The table lists the band gap and surface energy of 17 films that contain tellurium, calculated with r2SCAN in the unnamed code.

| crystal | crystal structure | film | band gap (eV) | surface energy (J/m²) |
|---|---|---|---|---|
| AuPd2Te6(10-10) | P-31m | 12.3 Å | 0.00 | 0.637 |
| Cu3SbTe4(100) | I-42m | 6.0 Å | 0.00 | 0.457 |
| PbTe(11-20) | NiAs type | 11.2 Å | 0.18 | 0.374 |
| Ag4TeSe5(110) | I4/m | 6.2 Å | 0.00 | 0.452 |
| La4InTe3(100) | I4/mmm | 6.4 Å | 0.00 | 0.525 |
| Pb5Te2Se2S(11-20) | R3m | 6.6 Å | 0.85 | 0.439 |
| ZnCdTe2(010) | Cm | 6.6 Å | 2.00 | 0.300 |
| Sr5TeSe4(001) | I4/m | 12.6 Å | 2.61 | 0.375 |
| LaScTe(100) | P4/nmm | 8.9 Å | 0.00 | 0.867 |
| CdPb4Te5(110) | I4/m | 7.1 Å | 1.17 | 0.259 |
| MgHgTe2(11-20) | R3m | 6.9 Å | 1.61 | 0.283 |
| La2SbTe3(100) | P4/nmm | 8.8 Å | 0.39 | 0.607 |
| Mg2Zn4Te3S3(010) | Cm | 6.2 Å | 2.87 | 0.257 |
| GeSn4Te4Se(11-20) | R3m | 4.3 Å | 1.13 | 0.178 |
| CrIn2TeO8(010) | Cmmm | 6.9 Å | 0.39 | 0.600 |
| MgZnHgTe3(11-20) | P3m1 | 4.5 Å | 2.41 | 0.216 |
| ZrGeTe(100) | P4/nmm | 3.8 Å | 0.00 | 0.782 |

The surface energy generally runs against the band gap: a larger band gap mostly comes with a lower surface energy. Compare Sr5TeSe4(001) and GeSn4Te4Se(11-20): the band gap is 2.61 eV for Sr5TeSe4(001) and 1.13 eV for GeSn4Te4Se(11-20), yet the surface energy of Sr5TeSe4(001), 0.375 J/m², is higher than that of GeSn4Te4Se(11-20), 0.178 J/m².